# Maximum instantaneous d-shell moment and maximum lasting d-shell moment for crystals of three elements, as calculated

Calculations with PBEsol+DMFT in w2dynamics 1.1.5 on the bands of Quantum ESPRESSO 7.5 give the maximum instantaneous d-shell moment and maximum lasting d-shell moment for the 9 crystals of three elements in the table below. The atomic positions and cell shapes come from an earlier relaxation with r2SCAN. The calculations assume a paramagnet at 600 K. The mean atomic mass is not a result of the calculations. It follows directly from the formula of each crystal.

\begin{tabular}{lrrr}
\hline
crystal & max. instantaneous moment of a d shell (μB) & mean atomic mass (u) & max. lasting moment of a d shell (μB) \\
\hline
Sr2CuS3 (Immm) & 0.4 & 56 & 0.01 \\
Al4Ni3Pt (Cmmm) & 0.9 & 60 & 0.05 \\
In2Ni6C (Fm-3m) & 1.0 & 66 & 0.04 \\
GaRu3Ge2 (P6/mmm) & 1.5 & 86 & 0.28 \\
HfTiO (P2/c) & 1.5 & 81 & 0.06 \\
TiTa2Si6 (C222) & 1.6 & 64 & 0.05 \\
TiNbAl6 (P4/mmm) & 1.7 & 38 & 0.19 \\
RhIrMo6 (Pm-3) & 1.8 & 109 & 0.15 \\
MnAlCo2 (Heusler) & 3.5 & 50 & 3.24 \\
\hline
\end{tabular}

In most of the table, the maximum lasting d-shell moment grows with the maximum instantaneous d-shell moment, so that a larger maximum instantaneous d-shell moment tends to come with a larger maximum lasting d-shell moment. One exception: RhIrMo6 has a larger maximum instantaneous d-shell moment than GaRu3Ge2 (1.8 μB against 1.5 μB), while its maximum lasting d-shell moment is smaller (0.15 μB against 0.28 μB). The maximum instantaneous d-shell moment ranges from 0.4 μB for Sr2CuS3 up to 3.5 μB for MnAlCo2.